**Elastic constant C12 and Young's modulus in a set of crystals that contain lithium**

Listed here are 9 crystals that contain lithium with their elastic constant C12 and Young's modulus, calculated at the GFN1-xTB level using tblite 0.8.0.

```
crystal,structure,C12 (GPa),Young's modulus (GPa)
LiZnC12,P6/mmm,192.91,177
LiW6Se8,R-3,38.29,63
LiCdC12,P6/mmm,188.79,169
LiTi2Se4,spinel,39.42,61
LiAg3Cl4,P-43m,35.57,15
LiZr4CuS8,F-43m,59.42,58
LiW3S6,P-3m1,41.05,107
LiMo3S6,P-3m1,33.22,70
LiHgC12,P6/mmm,180.23,159
```

Where one crystal has a higher Young's modulus than another, its elastic constant C12 is in most cases higher too. Compared with LiZr4CuS8, LiMo3S6 has a higher Young's modulus, 70 GPa against 58 GPa. Its elastic constant C12, however, is lower: 33.22 GPa for LiMo3S6 and 59.42 GPa for LiZr4CuS8.

The 3 crystals that contain carbon have a mean Young's modulus of 168 GPa, and the others one of 62 GPa. At 177 GPa, the Young's modulus of LiZnC12 is the highest in the set. The lowest Young's modulus belongs to LiAg3Cl4, with 15 GPa. Each step down the group in LiZnC12 177 GPa, LiCdC12 169 GPa, LiHgC12 159 GPa brings a decrease in Young's modulus.